Each row gives the density of states near the Fermi level, lattice parameter b and lattice parameter a of one of 6 crystals of space group Cmcm, as calculated with RPBE in VASP 6.6.1.

```
crystal  DOS within 0.2 eV of the Fermi level (states/eV per atom)  b (Å)   a (Å)
NbC                                                           0.37  10.36  3.1342
NbP                                                           0.55   8.95  3.2083
NbB                                                           0.24   8.79  3.3169
TaB                                                           0.22   8.76  3.3097
MoB                                                           0.47   8.57  3.1733
WB                                                            0.41   8.54  3.1939
```

Lattice parameter b ranges from 8.54 Å for WB to 10.36 Å for NbC. No clear link between lattice parameter a and lattice parameter b appears here. Averaged over the 3 crystals that contain niobium, the lattice parameter b is 9.37 Å. For the remaining crystals it is 8.62 Å.